**Calculated formation energy and volume per atom of crystals of space group R3m**

Listed here are 9 crystals of space group R3m together with their formation energy and volume per atom, each obtained from a PBE calculation in the unnamed code.

| crystal | formation energy (eV/atom) | volume per atom (Å³) |
|---|---|---|
| HfSi4C5 | -0.144 | 11.54 |
| Ti4CrFe2Co | -0.313 | 13.12 |
| In2PN | 0.114 | 21.00 |
| Si5Ge3 | 0.018 | 21.57 |
| Nb3Co7Mo3 | -0.137 | 13.16 |
| NbSi6C7 | -0.145 | 11.04 |
| LaErAsP | -1.507 | 26.11 |
| Al2PN | -0.653 | 15.30 |
| Ga2PN | -0.174 | 16.15 |

For the crystals listed, the formation energy and the volume per atom appear to be unrelated in any clear way. Among the 4 crystals that contain phosphorus, the volume per atom averages 19.64 Å³, while the others average 14.09 Å³.